The table lists the volume per atom, formation energy, maximum atomic spin moment and density of 8 crystals of three elements. All values were calculated with PBE in Quantum ESPRESSO.

```
crystal    structure  volume per atom (Å³)  formation energy (eV/atom)  max. spin moment of an atom (μB)  density (g/cm³)
NbCrP           Pnma                  13.6                      -0.749                              1.28            7.147
Co3Ni2Pd       P-3m1                  11.8                       0.055                              1.83            9.413
Mn2FeSi      Heusler                  11.0                      -0.252                              2.20            7.308
Fe2Ni5Ir      I4/mmm                  11.7                      -0.082                              2.95           10.570
Fe2PdPt         P4mm                  14.0                      -0.108                              2.98           12.273
HfCrF6         Fm-3m                  17.4                      -3.206                              3.23            4.105
Mn3Al3Ir2      P-6m2                  15.3                      -0.368                              3.30            8.549
MnCd2Rh      Heusler                  17.1                       0.043                              3.78            9.278
```

As a tendency, the formation energy is higher in crystals whose density is higher. This does not hold for every pair. Fe2PdPt and Co3Ni2Pd go against this tendency. The density of Fe2PdPt is higher, 12.273 g/cm³ against 9.413 g/cm³. Yet its formation energy is lower, -0.108 eV/atom against 0.055 eV/atom. Among the crystals, 3 contain iron. Their mean density is 10.050 g/cm³, against 7.698 g/cm³ for the rest. The density ranges from 4.105 g/cm³ for HfCrF6 to 12.273 g/cm³ for Fe2PdPt.

As is usual for PBE, the volumes are likely slightly too large and the densities slightly too low.